### Crystals that contain nitrogen: band gaps

In this example, 11 crystals that contain nitrogen are compared. Their band gaps were calculated with PBE+D3(BJ), using CP2K 2026.2. The crystal structures used here had been relaxed beforehand with a different method, PBEsol. No calculation is needed for the mean atomic mass, since it follows from the formula of each crystal.

```
crystal   structure  mean atomic mass (u)  band gap (eV)
Ba6SbPN2     P4/mmm                 100.5          0.000
Li2SnN2       P-3m1                  32.1          2.091
MgSiN2        I-42d                  20.1          3.535
AlBPN            Cm                  20.7          0.000
Si3N4         Fd-3m                  20.0          3.419
Ca6SbPN2     P4/mmm                  42.1          0.508
Ga4PN3        P-43m                  44.0          0.000
AlBN2            Cm                  16.5          5.061
InBAsN          R3m                  53.6          0.000
Sn3N4        P6_3/m                  58.9          0.291
Ga3InN4        P3m1                  47.5          0.739
```

- The table can be split into the 4 crystals that contain phosphorus and the rest. The mean band gap is 0.127 eV for the first group and 2.162 eV for the second.
- When the crystals are compared in pairs, the one with the higher mean atomic mass usually has the smaller band gap.
- Not all crystals follow the trend, as Ga3InN4 and AlBPN show. The mean atomic mass is higher for Ga3InN4 (47.5 u versus 20.7 u), but the band gap of Ga3InN4, 0.739 eV, is larger than that of AlBPN, 0.000 eV.